The table below holds the bulk modulus, Debye temperature and minimum optical phonon frequency for 14 crystals of space group Pc. All values are computed with MACE-MPA-0 in MACE 0.3.16.

```
crystal     bulk modulus (GPa)  elastic Debye temperature (K)  min. optical phonon at Γ (cm⁻¹)
SnSiO4                   38.16                         363.19                            53.87
HfVSe4                   43.11                         211.48                            48.92
HfTiSe4                  45.35                         226.92                            52.10
Zn2SiGeSb4               48.84                         205.05                            36.93
HfVS4                    48.87                         279.21                            64.91
In4As3P                  57.06                         228.41                            47.48
HfTiS4                   66.55                         327.84                            67.63
Cd2SiSnN4               132.66                         404.31                            77.37
LuTaO4                  148.92                         373.55                            94.25
Zn2SiSnN4               153.16                         528.25                           105.03
Mg2SiGeN4               155.71                         731.53                           163.47
HfVO4                   191.43                         450.27                            51.44
TaNbP2                  214.10                         489.03                            97.81
TaNbN2                  350.61                         546.75                           117.58
```

- As a rule, the minimum optical phonon frequency is higher where the Debye temperature is higher, though not in every case.
- Compare HfVO4 with HfTiS4. With 450.27 K against 327.84 K, HfVO4 has a higher Debye temperature, yet its minimum optical phonon frequency of 51.44 cm⁻¹ is lower than the 67.63 cm⁻¹ of HfTiS4.
- The minimum optical phonon frequency is highest for Mg2SiGeN4, at 163.47 cm⁻¹, and lowest for Zn2SiGeSb4, at 36.93 cm⁻¹.